Calculated effective hole mass, volume per atom and effective electron mass: crystals that contain sulfur

Below are effective hole mass, volume per atom and effective electron mass for 12 crystals that contain sulfur. The values were computed with PBE, using VASP. Unlike the other values, the mean atomic mass is not computed. It is derived from the formula.

```
crystal	mean atomic mass (u)	hole mass (mₑ)	volume per atom (Å³)	electron mass (mₑ)
SrAlInS4 (Ama2)	51.1	1.0	25.426	0.368
Sb2Te2S (P2_1/m)	106.2	0.2	32.812	0.172
Sc4S3O3 (R32)	32.4	0.7	16.164	1.965
Mg3Cd3Se4S2 (Cm)	65.8	0.4	27.012	0.148
MgPb4Se4S (I4mm)	120.1	0.3	28.061	0.239
CaMgCdS3 (P-62m)	45.5	0.7	23.124	0.260
WSO6 (R-3)	39.0	2.8	10.279	1.005
Zn7HgSe7S (Pm)	77.7	0.2	23.987	0.080
TaAu3Se3S (R3m)	130.1	0.5	28.366	0.186
Mg4ZnS5 (C2/m)	32.3	0.6	17.598	0.362
CaSiGe2S5 (Cm)	41.5	0.5	21.741	1.480
Mg3ZnTeS3 (Amm2)	45.3	0.4	24.744	0.224
```

Of the crystals listed, Sb2Te2S has the largest volume per atom and WSO6 the smallest. Crystals with a higher mean atomic mass mostly have a larger volume per atom as well. One exception: WSO6, with mean atomic mass 39.0 u, has a volume per atom of 10.279 Å³, while Mg4ZnS5, with mean atomic mass 32.3 u, has 17.598 Å³. So WSO6 has the higher mean atomic mass but its volume per atom is smaller. Mean volume per atom: 26.857 Å³ for the 4 crystals that contain selenium, 21.486 Å³ for the rest.